The table below lists the longitudinal speed of sound, Debye temperature, bulk modulus and volume per atom of 14 crystals that contain platinum, calculated with PET-OMAD-S in UPET.

```
crystal             longitudinal speed of sound (km/s)  elastic Debye temperature (K)  bulk modulus (GPa)  volume per atom (Å³)
Cd3Pt3Sn2 (Pm)                                   3.083                          164.9                  92                 18.95
Pt5Te4 (P2_1/c)                                  3.687                          199.7                 127                 21.49
MgPt (WC type)                                   3.687                          203.8                 120                 15.94
PdPtS2 (Pmm2)                                    4.180                          206.8                 116                 18.34
In2Pt8Bi (P4/mmm)                                3.730                          218.5                 179                 17.17
MgZnAu2Pt8 (Cm)                                  3.887                          231.5                 208                 15.25
Ag3Pt (Cu3Au type)                               3.882                          238.3                 145                 16.06
SrGa2Pt3 (P6/mmm)                                4.193                          287.0                 134                 18.03
Cu5Pt3 (R-3m)                                    4.423                          313.4                 190                 12.94
TiPtSiGe (Pm)                                    4.840                          314.6                 146                 15.69
Pt4As7N (R3)                                     4.685                          330.6                 143                 16.93
PtAsN (P2_13)                                    5.400                          424.7                 201                 13.21
Co3PtSi4 (R3)                                    6.158                          454.6                 223                 11.44
PtSnO4 (P2/m)                                    5.935                          455.1                 205                 11.48
```

The bulk modulus ranges from 92 GPa for Cd3Pt3Sn2 to 223 GPa for Co3PtSi4. Where the volume per atom is larger, the bulk modulus is in most cases lower. One case against the tendency: In2Pt8Bi, with a larger volume per atom than MgPt (17.17 Å³ against 15.94 Å³), has a bulk modulus of 179 GPa, which is higher than the 120 GPa of MgPt.